Computed degree of spin polarisation near the Fermi level and formation energy of crystals of space group Cmmm

Listed here are 9 crystals of space group Cmmm together with their degree of spin polarisation near the Fermi level and formation energy. The calculations used PBEsol as implemented in SIESTA. The mean atomic mass follows directly from each formula and is not a result of the calculations.

| crystal | degree of spin polarisation (%) | mean atomic mass (u) | formation energy (eV/atom) |
|---|---|---|---|
| Fe7Pt | 10 | 73.25 | 0.0480 |
| Fe4Co5Ni | 65 | 57.67 | 0.0210 |
| Fe2CoNi2Pt3 | 39 | 109.16 | -0.1595 |
| Fe3Co4Pt | 47 | 74.79 | -0.0314 |
| MnFe2Ni2Pt3 | 38 | 108.66 | -0.1437 |
| Fe4Co5Pd | 65 | 62.45 | 0.0585 |
| Fe3Co2Ni | 71 | 57.35 | 0.0014 |
| Fe4Co5Pt | 65 | 71.31 | 0.0619 |
| CoCu | 65 | 61.24 | 0.1415 |

On the whole, degree of spin polarisation near the Fermi level runs against mean atomic mass: where the mean atomic mass is higher, the degree of spin polarisation near the Fermi level tends to be lower. Fe2CoNi2Pt3 and Fe7Pt go against this: Fe2CoNi2Pt3 has the higher mean atomic mass of the two (109.16 u against 73.25 u), yet its degree of spin polarisation near the Fermi level is higher, 39 % against 10 %. A mean degree of spin polarisation near the Fermi level of 40 % holds for the 5 crystals that contain platinum, against 66 % for the rest.